Here are 6 crystals that contain cadmium, each with its shear modulus and minimum optical phonon frequency as calculated using PBE+D3(BJ) in the unnamed plane-wave code.

| crystal | shear modulus (GPa) | min. optical phonon at Γ (cm⁻¹) |
|---|---|---|
| CdPbI4 (R-3m) | 7 | 15.8 |
| CaCdCl4 (P2/m) | 9 | 52.9 |
| Ti2Cd2P3Cl3 (C2/m) | 17 | −76.0 |
| CaCdBr4 (P2/m) | 8 | 48.2 |
| CaCdI4 (P2/m) | 8 | 41.5 |
| Cd2AsCl (R3m) | 7 | 27.1 |

The minimum optical phonon frequency spans the range from −76.0 cm⁻¹ for Ti2Cd2P3Cl3 to 52.9 cm⁻¹ for CaCdCl4. There is no obvious pattern linking the shear modulus to the minimum optical phonon frequency in this set. Where only one element changes, going down a group of the periodic table, the minimum optical phonon frequency drops each time (CaCdCl4 52.9 cm⁻¹, CaCdBr4 48.2 cm⁻¹, CaCdI4 41.5 cm⁻¹).

Some of the phonon frequencies in the table are listed as negative. These are imaginary frequencies, and they show that the structure is not stable as it stands.